## Fermi velocity, mean nearest-neighbour distance and density of crystals that contain tin

For 15 crystals that contain tin, the Fermi velocity, mean nearest-neighbour distance and density given here were computed at the PBEsol level using GPAW.

| crystal | structure | mean Fermi velocity (×10⁵ m/s) | mean nearest-neighbour distance (Å) | density (g/cm³) |
|---|---|---|---|---|
| Ni2RuSn | Heusler | 1.58 | 2.585 | 10.53 |
| CdRh2Sn | Heusler | 3.79 | 2.757 | 11.25 |
| AlCu2Sn | P-6m2 | 10.72 | 2.489 | 6.82 |
| CuSnSb2 | Heusler | 9.31 | 3.084 | 7.83 |
| Ti2SiSn | P-6m2 | 3.99 | 2.681 | 5.89 |
| SnS | NiAs type | 6.58 | 2.883 | 5.30 |
| AlSnAsSe | P4/mmm | 9.32 | 2.788 | 5.66 |
| Cu3Sn | Fm-3m | 12.42 | 2.625 | 9.22 |
| HgSnBi2 | R3m | 5.64 | 2.882 | 8.14 |
| GaSnTe2 | P4/mmm | 6.42 | 3.022 | 6.62 |
| Ag2PdSn | Heusler | 9.35 | 2.823 | 10.57 |
| Ni2WSn | Heusler | 2.74 | 2.620 | 12.59 |
| PdSn | R-3m | 6.74 | 2.787 | 10.08 |
| HfGe2Sn | P-4m2 | 3.41 | 2.639 | 6.44 |
| Sn3C | P3m1 | 6.09 | 2.349 | 6.66 |

Within this table, knowing the mean nearest-neighbour distance of a crystal gives little indication of its Fermi velocity. Cu3Sn and Ni2WSn have nearly the same mean nearest-neighbour distance (2.625 Å and 2.620 Å) but clearly different Fermi velocities (12.42 ×10⁵ m/s and 2.74 ×10⁵ m/s). For the 3 entries that contain copper, the Fermi velocity averages 10.82 ×10⁵ m/s. The corresponding mean for the other entries is 5.47 ×10⁵ m/s. Of all entries, Cu3Sn shows the highest Fermi velocity (12.42 ×10⁵ m/s). At the other end stands Ni2RuSn, with 1.58 ×10⁵ m/s.